## Calculated density, elastic constant C44, elastic constant C13 and elastic constant C11 for crystals that contain lithium

Here we compare 6 crystals that contain lithium. We calculate their density, elastic constant C44, elastic constant C13 and elastic constant C11 with PBE+D3(BJ), using GPAW 26.7.0.

```
crystal    structure  density (g/cm³)  C44 (GPa)  C13 (GPa)  C11 (GPa)
Li2Be2CS        P4mm             2.13       44.8         31     250.12
Li2Be2SeC       P4mm             3.18       38.8         27     234.73
LiBeP         P4/nmm             2.11       46.1         27     196.12
Li5GaTeN2     P4/mmm             3.17       11.8         23      75.51
BaLiBi         P-62m             6.01       27.8         22      41.87
LiAlI4         P-4m2             4.51        7.1         24      23.11
```

Of all entries, BaLiBi shows the highest density (6.01 g/cm³), while LiBeP shows the lowest density (2.11 g/cm³). On the whole, the crystals with the higher elastic constant C44 have the lower density. The tendency fails for Li2Be2SeC against Li5GaTeN2: the elastic constant C44 of Li2Be2SeC is higher (38.8 GPa versus 11.8 GPa), and still its density is higher (3.18 g/cm³ versus 3.17 g/cm³). Calculations of this kind do not tell us whether all of these crystals can be made. Some of them exist only on paper.